### Distance to the site's neighbours and change in volume per atom in a set of point defects in crystals that contain magnesium

For 12 point defects in crystals that contain magnesium, the distance to the site's neighbours and change in volume per atom were calculated with PBEsol, using VASP, and are listed in the table.

| crystal | crystal structure | defect | mean distance to neighbours (Å) | change in volume (%) |
|---|---|---|---|---|
| MgHgTeSe | Pmm2 | 12.5% P | 2.468 | −2.074 |
| MgNi3C | Pm-3m | 25% Li | 2.597 | −1.343 |
| NaLaMg4Bi4 | P2/m | 25% Te | 3.121 | −0.891 |
| Mg7ZnO8 | P2/m | 7.14% Li | 2.141 | −0.697 |
| Mg3SbAs | Pm | Si-doped, cell of 30 atoms | 2.616 | −0.264 |
| Mg2Si | antifluorite | Ge-doped, cell of 24 atoms | 2.746 | 0.163 |
| MgCd4O5 | C2/m | Au-doped, cell of 30 atoms | 2.349 | 0.738 |
| MgSO4 | Pnma | 3.12% N | 1.562 | 0.794 |
| MgSnN2 | P-6m2 | C-doped, cell of 32 atoms | 2.211 | 1.222 |
| MgTe | I4/mmm | 12.5% Sb, +1.5% biaxial strain in the (001) plane | 3.037 | 1.602 |
| MgHgSe2 | P3m1 | 25% Sb | 2.816 | 4.842 |
| Mg2ZnCdS4 | R-3m | 25% Cl | 3.038 | 14.770 |

Across these entries, the distance to the site's neighbours and the change in volume per atom vary without an evident pattern between them. At 14.770 %, the change in volume per atom of Mg2ZnCdS4 with 25% Cl is the largest in the set. At the other end is MgHgTeSe with 12.5% P, with −2.074 %.